### Point defects in crystals that contain selenium, calculated maximum gap near the Fermi level and distance to the site's neighbours

The maximum gap near the Fermi level and distance to the site's neighbours below were calculated for 10 point defects in crystals that contain selenium with PBEsol, using VASP.

```json
[
  {"crystal": "Zn2SeS", "crystal structure": "R3m", "defect": "Al-doped, cell of 28 atoms", "max. gap near the Fermi level (eV)": 1.4, "mean distance to neighbours (Å)": 2.3492},
  {"crystal": "BiSb3Te5Se", "crystal structure": "–", "defect": "Mg-doped, sheet, cell of 20 atoms", "max. gap near the Fermi level (eV)": 0.7, "mean distance to neighbours (Å)": 2.9650},
  {"crystal": "HfSn2SeS5", "crystal structure": "–", "defect": "6.67% P, sheet", "max. gap near the Fermi level (eV)": 0.5, "mean distance to neighbours (Å)": 2.5555},
  {"crystal": "Cd2TeSe", "crystal structure": "P3m1", "defect": "As-doped, cell of 36 atoms", "max. gap near the Fermi level (eV)": 0.2, "mean distance to neighbours (Å)": 2.5718},
  {"crystal": "Sb2Te2Se", "crystal structure": "–", "defect": "25% As, sheet", "max. gap near the Fermi level (eV)": 0.6, "mean distance to neighbours (Å)": 2.9588},
  {"crystal": "ScGe2SbSe5", "crystal structure": "–", "defect": "5% Bi, sheet", "max. gap near the Fermi level (eV)": 0.5, "mean distance to neighbours (Å)": 2.8546},
  {"crystal": "ZrSe2", "crystal structure": "–", "defect": "12.5% P, sheet", "max. gap near the Fermi level (eV)": 0.2, "mean distance to neighbours (Å)": 2.5480},
  {"crystal": "BiSb3Te4Se2", "crystal structure": "–", "defect": "Ge-doped, sheet, cell of 20 atoms", "max. gap near the Fermi level (eV)": 0.6, "mean distance to neighbours (Å)": 2.8818},
  {"crystal": "CdSe", "crystal structure": "zinc blende", "defect": "I-doped, cell of 32 atoms", "max. gap near the Fermi level (eV)": 0.5, "mean distance to neighbours (Å)": 2.9988},
  {"crystal": "ZnSe", "crystal structure": "P6_3mc", "defect": "Li-doped, cell of 36 atoms", "max. gap near the Fermi level (eV)": 1.3, "mean distance to neighbours (Å)": 2.4594}
]
```

The distance to the site's neighbours is largest for I-doped CdSe, at 2.9988 Å, and smallest for Al-doped Zn2SeS, at 2.3492 Å. The distance to the site's neighbours does not follow the maximum gap near the Fermi level in any clear way. The 4 entries that contain antimony average 2.9150 Å in distance to the site's neighbours, against 2.5804 Å for all other entries.